Table of band gap and transverse speed of sound for crystals that contain gallium

The following table gives band gap and transverse speed of sound for 11 crystals that contain gallium, as calculated by the unnamed code at the PBEsol level.

```
crystal             band gap (eV)  transverse speed of sound (km/s)
Ga3In2Sb5 (I-4m2)            0.00                               2.1
Ga6As5N (P31m)               0.00                               2.9
ZnGaCuIr (I-4m2)             0.00                               2.2
AlGa2In2As5 (R3m)            0.00                               2.5
Ga4Sb3As (P-43m)             0.00                               2.4
GaIn2B5N8 (Pm)               0.85                               3.8
Na2GaCoO4 (C2/m)             1.07                               4.1
Al2Ga3InAs2N4 (P1)           1.22                               3.5
Al4GaAsP4 (R3m)              1.27                               3.9
Ga2SiS (I-42d)               1.32                               3.1
Al7GaP8 (Pm)                 1.65                               4.2
```

Among the crystals listed, transverse speed of sound is highest for Al7GaP8 and lowest for Ga3In2Sb5, with 4.2 km/s and 2.1 km/s respectively. A larger band gap mostly goes with a higher transverse speed of sound. The tendency does not hold for Ga2SiS compared with Na2GaCoO4. Although Ga2SiS has the larger band gap (1.32 eV, against 1.07 eV for Na2GaCoO4), its transverse speed of sound of 3.1 km/s is lower than the 4.1 km/s of Na2GaCoO4.